Below you find the density of states near the Fermi level and work function of 7 films that contain tantalum. None of these values were measured. They were calculated with PBE in CP2K. All structures had been relaxed in advance. That relaxation used PBEsol, a different method.

| crystal | crystal structure | film | DOS within 0.2 eV of the Fermi level (states/eV per atom) | work function (eV) |
|---|---|---|---|---|
| TaMoSi2GeC(100) | – | 8 Å, C at the surface | 0.510 | 4.624 |
| Ta2W5Si5Ge3(100) | – | 8 Å, Ta at the surface | 0.689 | 4.397 |
| TaP(11-20) | WC type | 9.9 Å | 0.463 | 4.190 |
| Ta2Nb3WC6(100) | C2/m | 9.4 Å | 0.387 | 4.168 |
| TaNbC2(100) | C2/m | 15.7 Å | 0.381 | 4.016 |
| TaC(11-20) | WC type | 6.0 Å | 0.485 | 4.001 |
| TiTaVC3(110) | I4mm | 6.5 Å | 0.337 | 3.780 |

The density of states near the Fermi level and the work function tend to move together. Where the density of states near the Fermi level is higher, the work function is usually larger too. A few crystals may not follow this. Take TaC(11-20) and Ta2Nb3WC6(100) as a counterexample. Their density of states near the Fermi level values are 0.485 states/eV per atom and 0.387 states/eV per atom. Their work function values are 4.001 eV and 4.168 eV. So TaC(11-20) has the higher density of states near the Fermi level, but its work function is smaller.